The table lists the volume per atom, effective electron mass and effective hole mass of 9 crystals that contain magnesium, calculated with PBE+D3(BJ) in SIESTA.

```
crystal     structure  volume per atom (Å³)  electron mass (mₑ)  hole mass (mₑ)
MgZn2O3         I-4m2                  12.1               0.229            0.71
Mg4CdS5           R3m                  23.3               0.238            0.63
Mg6Te3Se2S         Cm                  29.2               0.205            0.60
MgZn2CdS4        P3m1                  22.0               0.178            0.54
Mg4CdSe5          R3m                  27.0               0.167            0.49
Rb2Mg2BiSb       P4mm                  34.0               0.097            0.44
Mg4CdTe5          R3m                  33.9               0.153            0.40
MgSiAs2        Pna2_1                  23.5               0.397            0.29
CaMg2Bi2        P-3m1                  29.5               0.046            0.11
```

The volume per atom is largest for Rb2Mg2BiSb (34.0 Å³) and smallest for MgZn2O3 (12.1 Å³). The volume per atom mostly decreases as the effective electron mass increases. Compared with MgZn2O3, MgSiAs2 has a larger effective electron mass (0.397 mₑ against 0.229 mₑ) but a larger volume per atom (23.5 Å³ against 12.1 Å³), contrary to the trend.

Some of these crystals exist only on paper, and calculations of this kind cannot show whether all of them can be made.